We calculated the density and lattice parameter a of 12 crystals of space group Pa-3 that contain tellurium with PBEsol, using GPAW 26.7.0, and the results are given below.

```
crystal,density (g/cm³),a (Å)
FeTe2,8.791,6.1711
RuTe2,9.193,6.3612
OsTe2,11.426,6.3738
ReTe2,10.867,6.4617
PdTe2,8.493,6.5639
WTe2,10.165,6.5953
MoTe2,7.943,6.6467
TaTe2,9.313,6.7757
NbTe2,7.414,6.7814
MgTe2,5.433,6.9911
SnTe2,5.993,7.4555
CaTe2,4.717,7.4639
```

On the whole, the density fell as the lattice parameter a rose, though not in every case. One exception was ReTe2: its lattice parameter a was larger than that of FeTe2 (6.4617 Å against 6.1711 Å), yet its density was higher (10.867 g/cm³ against 8.791 g/cm³). CaTe2 had the largest lattice parameter a, 7.4639 Å, and FeTe2 the smallest, 6.1711 Å.